### Crystals of space group I-4 that contain tellurium, lattice parameter c and volume per atom

The table below holds the lattice parameter c and volume per atom for 8 crystals of space group I-4 that contain tellurium. All values are computed with LDA in GPAW 26.7.0.

```
crystal        c (Å)  volume per atom (Å³)
LiGa2CuTe4   11.8805                26.822
VGaAg2Te4    12.0855                28.375
Li2GaInTe4   12.0650                29.661
In2CuAgTe4   12.4576                29.973
GaInAg2Te4   12.3282                30.129
MgZnCd2Te4   12.5719                30.883
MgZnCdHgTe4  12.5866                31.013
YInAg2Te4    13.0219                32.874
```

In this table YInAg2Te4 reaches the largest lattice parameter c, 13.0219 Å, while LiGa2CuTe4 has the smallest lattice parameter c, 11.8805 Å. I see a tendency for crystals with a larger volume per atom to have a larger lattice parameter c too, with some exceptions. Li2GaInTe4 has a larger volume per atom than VGaAg2Te4 (29.661 Å³ against 28.375 Å³), yet its lattice parameter c is smaller (12.0650 Å against 12.0855 Å). For the 4 crystals that contain gallium, the lattice parameter c averages 12.0898 Å, against 12.6595 Å for the remaining ones.

I expect the volumes from LDA to be slightly below measured values, and the densities therefore slightly above.